### A look at band gap and effective electron mass in crystals that contain hafnium

For 7 crystals that contain hafnium, the band gap and effective electron mass shown below come from calculations with LAK, run in VASP. Before these calculations, the crystal structures had been relaxed with PBEsol.

| crystal | structure | band gap (eV) | electron mass (mₑ) |
|---|---|---|---|
| HfO2 | Pca2_1 | 5.105 | 2.1 |
| MgHfO3 | Cmce | 4.018 | 0.6 |
| HfSi3Ge2N8 | Pm | 3.623 | 0.5 |
| CaHfMoO6 | P312 | 3.069 | 1.8 |
| Hf3SiGe2N8 | Pm | 2.634 | 0.5 |
| HfSiC2 | P6_3mc | 1.585 | 0.6 |
| KSrHfBiO6 | P4_2/mmc | 1.061 | 0.3 |

Where the band gap is larger, the effective electron mass is mostly larger too. HfSi3Ge2N8 and HfSiC2 go against this tendency. HfSi3Ge2N8 has the larger band gap (3.623 eV against 1.585 eV), yet its effective electron mass is smaller than that of HfSiC2: 0.5 mₑ compared with 0.6 mₑ. HfO2 tops the list for band gap with 5.105 eV, while KSrHfBiO6 comes last with 1.061 eV.